The table below lists the density and lattice parameter a of 7 crystals of space group P4mm that contain platinum, which I calculated with SevenNet-l3i5 in SevenNet. The mean atomic mass column comes straight from the formula, not from the calculations.

| crystal | density (g/cm³) | a (Å) | mean atomic mass (u) |
|---|---|---|---|
| MnCoPt6 | 17.81 | 3.90 | 161 |
| CdFePtPb | 12.96 | 3.39 | 143 |
| MnFeNi3Pt3 | 13.70 | 3.76 | 109 |
| Co3Cu3Pt2 | 12.68 | 3.68 | 95 |
| Fe3NiPtRu | 11.37 | 3.09 | 87 |
| Al3NiPtRh | 8.95 | 3.00 | 73 |
| Ni3Pt2MoSi6 | 8.68 | 3.23 | 69 |

Of all entries, MnCoPt6 comes out with the largest lattice parameter a (3.90 Å). The smallest lattice parameter a is that of Al3NiPtRh, at 3.00 Å. On the whole, the lattice parameter a is larger where the density is higher. One pair that does not fit is CdFePtPb (density 12.96 g/cm³, lattice parameter a 3.39 Å) and Co3Cu3Pt2 (density 12.68 g/cm³, lattice parameter a 3.68 Å). The density of CdFePtPb is higher, and still its lattice parameter a is smaller.